## Results for point defects in crystals that contain sulfur: density of states near the Fermi level, outward shift of the neighbours, maximum shift of a host atom and defect formation energy

For 9 point defects in crystals that contain sulfur, the density of states near the Fermi level, outward shift of the neighbours, maximum shift of a host atom and defect formation energy were calculated with r2SCAN+rVV10 using VASP, and the table gives the results.

| crystal | crystal structure | defect | DOS within 0.4 eV of the Fermi level (states/eV per atom) | mean outward shift of neighbours (Å) | max. shift of a host atom (Å) | defect formation energy (eV) |
|---|---|---|---|---|---|---|
| Pt3Te2Se2S2 | P3m1 | Pt-on-Te antisite (site 2 of 2), cell of 36 atoms | 0.244 | −0.13 | 0.3 | 1.097 |
| PtSeS | P3m1 | Pt-on-Se antisite (site 2 of 3), cell of 36 atoms | 0.071 | −0.14 | 0.3 | 1.157 |
| Pt3Se4S2 | C2/m | Pt-on-S antisite, cell of 27 atoms | 0.188 | −0.16 | 0.6 | 1.254 |
| TiMo3Se4S4 | Pmm2 | Mo-on-Se antisite (next to 2 Mo and 1 Ti), cell of 24 atoms | 0.273 | 0.02 | 0.1 | 3.320 |
| ZrTiSe2S2 | P-3m1 | Se vacancy, cell of 23 atoms | 0.486 | 0.01 | 0.0 | 3.406 |
| Nb2WMoS8 | Pmm2 | Mo-on-S antisite (site 2 of 4), cell of 24 atoms | 0.445 | −0.02 | 0.2 | 3.954 |
| TaWTeS3 | P3m1 | Te-on-W antisite, cell of 24 atoms | 0.450 | 0.22 | 0.3 | 4.475 |
| TaWSe2S2 | P3m1 | Ta vacancy, cell of 23 atoms | 0.246 | 0.04 | 0.2 | 4.516 |
| NbW2SnS8 | P-6m2 | W vacancy, cell of 35 atoms | 0.252 | 0.09 | 0.3 | 5.161 |

The largest outward shift of the neighbours in the table belongs to the Te-on-W antisite in TaWTeS3, at 0.22 Å, and the smallest to the Pt-on-S antisite in Pt3Se4S2, at −0.16 Å. Crystals with a higher defect formation energy mostly have a larger outward shift of the neighbours as well. The tendency fails for the Pt-on-S antisite in Pt3Se4S2 and the Pt-on-Te antisite in Pt3Te2Se2S2. Although the Pt-on-S antisite in Pt3Se4S2 has the higher defect formation energy, 1.254 eV against 1.097 eV, its outward shift of the neighbours of −0.16 Å is smaller than the −0.13 Å of the Pt-on-Te antisite in Pt3Te2Se2S2. The Te-on-W antisite in TaWTeS3 and the Ta vacancy in TaWSe2S2 match closely in defect formation energy (4.475 eV, 4.516 eV) yet not in outward shift of the neighbours (0.22 Å, 0.04 Å). The 3 crystals that contain platinum have a mean outward shift of the neighbours of −0.14 Å, the others one of 0.06 Å. Only neutral defects are considered. Atoms are exchanged with the pure elements in the energies given.